### Computed volume per atom and lattice parameter c of crystals of space group P6/mmm

For 6 crystals of space group P6/mmm, volume per atom and lattice parameter c were calculated with PBE+SOC in VASP and are given in the table.

```
crystal	volume per atom (Å³)	c (Å)
YB2	12.1	3.8554
LuB2	11.2	3.7011
ZrB2	10.3	3.5450
ScB2	10.1	3.5268
HfB2	9.9	3.4878
TiB2	8.6	3.2268
```

The two rankings, by lattice parameter c and by volume per atom, were identical. At the top of the range in volume per atom stood YB2 with 12.1 Å³, and at the bottom TiB2 with 8.6 Å³. With one element moving down its group, as in TiB2 8.6 Å³, ZrB2 10.3 Å³, HfB2 9.9 Å³, the volume per atom showed no steady trend.